**Computed density of states near the Fermi level, substitution energy and distance to the site's neighbours for a set of point defects in crystals that contain tungsten**

This section reports the density of states near the Fermi level, substitution energy and distance to the site's neighbours of 11 point defects in crystals that contain tungsten. The values were calculated with the unnamed plane-wave code, using r2SCAN.

```
crystal    crystal structure                      defect  DOS within 0.4 eV of the Fermi level (states/eV per atom)  substitution energy (eV)  mean distance to neighbours (Å)
WN                  wurtzite   C-doped, cell of 36 atoms                                                       0.62                       1.4                            2.037
WMo3N4                    Cm   V-doped, cell of 32 atoms                                                       0.38                      -1.8                            2.141
W2MoN3                   R32   C-doped, cell of 24 atoms                                                       0.50                      -0.4                            2.170
Ti3WC4                  R-3m  Ta-doped, cell of 32 atoms                                                       0.28                       0.3                            2.183
WSi2                  I4/mmm  Rh-doped, cell of 48 atoms                                                       0.25                       2.3                            2.617
WSiGe                   I4mm  Sn-doped, cell of 27 atoms                                                       0.16                       1.2                            2.737
W                        bcc  Ti-doped, cell of 32 atoms                                                       0.39                      -0.8                            2.753
W2B                   I4/mcm  Ta-doped, cell of 24 atoms                                                       0.49                      -0.6                            2.779
Ta4Ru3W               I4/mmm  Zr-doped, cell of 32 atoms                                                       0.76                      -0.5                            2.783
Ta2NbWMo2               Cmm2  Sn-doped, cell of 24 atoms                                                       0.65                       0.8                            2.831
ThWB4                   Cmmm  Ba-doped, cell of 24 atoms                                                       0.23                       3.3                            2.966
```

The distances to the site's neighbours range from 2.037 Å for C-doped WN to 2.966 Å for Ba-doped ThWB4. Within this set, the distance to the site's neighbours cannot be inferred from the substitution energy in any clear way. Separating the 3 crystals that contain nitrogen from the others gives mean distances to the site's neighbours of 2.116 Å and 2.706 Å, respectively.

The defect energies are for neutral defects, with atoms exchanged with the pure elements.